### Gap between filled and empty levels and maximum atomic spin moment of point defects in crystals that contain silicon

Calculated values of the gap between filled and empty levels and maximum atomic spin moment follow for 9 point defects in crystals that contain silicon. The method is RPBE, and the program is GPAW. The structures used here are those relaxed with PBEsol.

| crystal | crystal structure | defect | gap between filled and empty levels (eV) | max. spin moment of an atom (μB) |
|---|---|---|---|---|
| Si5Ge4Sn3 | P3m1 | Si vacancy (site 4 of 5), cell of 35 atoms | 0.0 | 0.000 |
| SiGeO4 | C222_1 | Ag-doped, cell of 24 atoms | 0.0 | 0.128 |
| SiSnSe2S2 | C2 | 25% Cl | 0.1 | 0.189 |
| SiO2 | P3_221 | Cu interstitial, cell of 28 atoms | 0.3 | 0.190 |
| SiGe5N8 | I-4 | Ge vacancy (site 2 of 2), cell of 27 atoms | 0.1 | 0.262 |
| In2SiGeO7 | Cm | In vacancy, cell of 32 atoms | 0.0 | 0.349 |
| Si3Ge3N8 | Pm | Ge vacancy (site 3 of 3), cell of 27 atoms | 0.0 | 0.349 |
| CoSi | R3 | 25% Fe, +1.6% biaxial strain in the (111) plane | 0.0 | 0.438 |
| Si2SnO6 | C2 | Sn vacancy, cell of 35 atoms | 0.5 | 0.489 |

For these crystals, the gap between filled and empty levels gives no clear indication of the maximum atomic spin moment. In the table, the Sn vacancy in Si2SnO6 has the largest maximum atomic spin moment, at 0.489 μB, and the Si vacancy in Si5Ge4Sn3 has the smallest maximum atomic spin moment, at 0.000 μB.